Calculated values of density of states near the Fermi level and Fermi velocity for crystals of space group R3m

The table below lists the density of states near the Fermi level and Fermi velocity of 11 crystals of space group R3m, as they were calculated with LDA in FLEUR MaX-R8.1. The atomic positions and cells had been relaxed with rev-vdW-DF2 before the present calculations were made. The column with the mean atomic mass did not come from the calculations but from the formulas.

| crystal | mean atomic mass (u) | DOS within 0.2 eV of the Fermi level (states/eV per atom) | mean Fermi velocity (×10⁵ m/s) |
|---|---|---|---|
| HgSbAs | 132.42 | 0.23 | 6.38 |
| LiGaTe2 | 82.97 | 0.45 | 5.72 |
| MnNiTe2 | 92.21 | 0.50 | 3.92 |
| AgInTe2 | 119.47 | 0.51 | 5.91 |
| GaAgTe2 | 108.20 | 0.59 | 6.27 |
| MnNiSe2 | 67.89 | 0.60 | 3.02 |
| VGaGe2 | 66.48 | 0.68 | 4.46 |
| MnNiS2 | 44.44 | 0.78 | 2.49 |
| TaSeS | 97.33 | 0.78 | 2.65 |
| ReTe2 | 147.14 | 0.84 | 2.45 |
| VGaSn2 | 89.52 | 0.90 | 3.57 |

The values of the Fermi velocity spanned the range between ReTe2, with 2.45 ×10⁵ m/s, and HgSbAs, with 6.38 ×10⁵ m/s. Where the density of states near the Fermi level was higher, the Fermi velocity was mostly lower.

An exception was found in VGaSn2 and MnNiS2. Although the density of states near the Fermi level was higher for VGaSn2 (0.90 states/eV per atom) than for MnNiS2 (0.78 states/eV per atom), the Fermi velocity of VGaSn2 was higher: 3.57 ×10⁵ m/s against 2.49 ×10⁵ m/s. The comparison of GaAgTe2 with LiGaTe2 gave one more exception. In spite of the higher density of states near the Fermi level of GaAgTe2, 0.59 states/eV per atom compared with 0.45 states/eV per atom, its Fermi velocity of 6.27 ×10⁵ m/s was higher than the 5.72 ×10⁵ m/s of LiGaTe2. For GaAgTe2 and MnNiSe2, the density of states near the Fermi level was almost the same (0.59 states/eV per atom and 0.60 states/eV per atom), while the Fermi velocity was not (6.27 ×10⁵ m/s and 3.02 ×10⁵ m/s). For the 3 crystals that contain nickel, the mean Fermi velocity was 3.14 ×10⁵ m/s. For the rest of the table it was 4.68 ×10⁵ m/s.